### Density of states near the Fermi level and distance to the site's neighbours across a set of point defects in crystals that contain tantalum

The table lists the density of states near the Fermi level and distance to the site's neighbours of 10 point defects in crystals that contain tantalum, all calculated with LDA in the unnamed plane-wave code.

| crystal | crystal structure | defect | DOS within 0.4 eV of the Fermi level (states/eV per atom) | mean distance to neighbours (Å) |
|---|---|---|---|---|
| YTaC2 | R-3m | Nb-doped, cell of 28 atoms | 0.2 | 2.234 |
| HfTa2C3 | Immm | Si-doped, −1.5% biaxial strain in the (001) plane, cell of 30 atoms | 0.3 | 2.379 |
| TaNb2C3 | Immm | Pb-doped, +2% biaxial strain in the (001) plane, cell of 30 atoms | 0.3 | 2.340 |
| Ta3CrSe8 | – | As-doped, sheet, cell of 36 atoms | 0.4 | 2.577 |
| Mg2TaPt3 | P4/mmm | Cd-doped, cell of 24 atoms | 0.4 | 2.806 |
| Ta2Nb4C3 | Cm | Hf-doped, cell of 27 atoms | 0.5 | 2.224 |
| TaRe | Cmmm | Nb-doped, cell of 32 atoms | 0.5 | 2.724 |
| Ta2Si | Ibam | 25% Nb, −1% biaxial strain in the (100) plane | 0.6 | 2.975 |
| TiTaAl2 | C2/m | Zn-doped, cell of 36 atoms | 0.6 | 2.795 |
| TaC | WC type | Mo-doped, cell of 36 atoms | 0.7 | 2.215 |

Of all entries, Mo-doped TaC shows the highest density of states near the Fermi level and Nb-doped YTaC2 the lowest, with 0.7 states/eV per atom and 0.2 states/eV per atom respectively. Across this set, the distance to the site's neighbours does not follow the density of states near the Fermi level in any clear way.